Using CP2K with PBE, the effective electron masses were calculated for 9 crystals that contain nitrogen, and the results are collected below. All calculations start from geometries previously relaxed with PBEsol. The mean atomic mass requires no calculation beyond the formula and is given for reference.

| crystal | structure | mean atomic mass (u) | electron mass (mₑ) |
|---|---|---|---|
| Si3N4 | P6_3/m | 20.04 | 0.5 |
| YSc3Al2N6 | Cm | 30.15 | 0.7 |
| Ge3N4 | P6_3/m | 39.13 | 0.3 |
| HfSi2N4 | R3m | 41.53 | 0.4 |
| InAlN2 | P3m1 | 42.45 | 0.1 |
| Hf3Si3N8 | C2 | 52.27 | 0.6 |
| ScIn2N3 | P-3m1 | 52.77 | 0.2 |
| GaInN2 | P3m1 | 53.14 | 0.1 |
| HfSn5N8 | F-43m | 63.15 | 0.1 |

Hf3Si3N8 (mean atomic mass 52.27 u, effective electron mass 0.6 mₑ) and ScIn2N3 (mean atomic mass 52.77 u, effective electron mass 0.2 mₑ) are nearly matched in the first property and distinct in the second. As a rule, though not without exception, the crystals with a higher mean atomic mass show a smaller effective electron mass. The tendency does not hold for Hf3Si3N8 compared with Ge3N4. Although the mean atomic mass of Hf3Si3N8 is higher, 52.27 u as opposed to 39.13 u, its effective electron mass of 0.6 mₑ is larger than the 0.3 mₑ of Ge3N4. For the 3 crystals that contain indium, the effective electron mass averages 0.1 mₑ. The remaining crystals average 0.4 mₑ.